# Formation energy and effective electron mass computed for a set of crystals of space group Cm

The table lists formation energy and effective electron mass for 10 crystals of space group Cm, calculated with rVV10 in the unnamed plane-wave code. The mean atomic mass in the table comes from the formula of each crystal rather than from the calculations.

```
crystal,formation energy (eV/atom),electron mass (mₑ),mean atomic mass (u)
Si2TeS3,-0.5195,0.758,47
Mo4TeS7,-0.8547,0.681,61
Mo4Te5S3,-0.4464,0.678,93
Si2Te3S,-0.1301,0.464,79
Ge4Sn2Pb2SeS7,-0.5081,0.337,78
Ge5Sn2PbTe2Se6,-0.2744,0.280,96
AlGa2InO6,-2.1028,0.232,38
Ga2Se3S2,-0.3753,0.189,63
Ga4Te2SeS,-0.4679,0.124,81
Ga4TeSe2S,-0.5230,0.109,75
```

Crystals with a higher mean atomic mass tend to have a higher formation energy as well, though not in every case. A departure from this pattern is seen for Mo4Te5S3 and Si2Te3S. Their mean atomic masses are 93 u and 79 u, so Mo4Te5S3 has the higher mean atomic mass, but the formation energies are -0.4464 eV/atom and -0.1301 eV/atom, so the formation energy of Mo4Te5S3 is lower. Here, too, the tendency does not hold. For Ge4Sn2Pb2SeS7, the mean atomic mass is higher than for Ga2Se3S2 (78 u and 63 u), whereas the formation energy is lower (-0.5081 eV/atom and -0.3753 eV/atom).